Table of surface energy and net spin moment per atom for films with (110) faces

None of the values in this table are measured. The surface energy and net spin moment per atom of these 6 films with (110) faces come from LDA calculations carried out in SIESTA.

```
crystal       crystal structure    film  surface energy (J/m²)  net moment per atom (μB)
MnZnS2(110)              P4/mmm   7.3 Å                   0.71                     1.100
MnPtSb(110)        half-Heusler   8.8 Å                   1.42                     1.335
MnNi2Sb(110)            Heusler   4.2 Å                   1.60                     1.119
CoNi(110)                P4/mmm  10.3 Å                   3.32                     1.164
FeNi(110)                P4/mmm   7.0 Å                   3.37                     1.646
MnFe(110)             CsCl type   5.9 Å                   3.62                     1.436
```

Of all the crystals listed, FeNi(110) has the largest net spin moment per atom (1.646 μB) and MnZnS2(110) the smallest (1.100 μB). In most cases, going to a crystal with a larger net spin moment per atom also brings a higher surface energy. A counterexample is MnPtSb(110), which has a larger net spin moment per atom than MnNi2Sb(110) (1.335 μB against 1.119 μB) and still a surface energy that is lower (1.42 J/m² against 1.60 J/m²).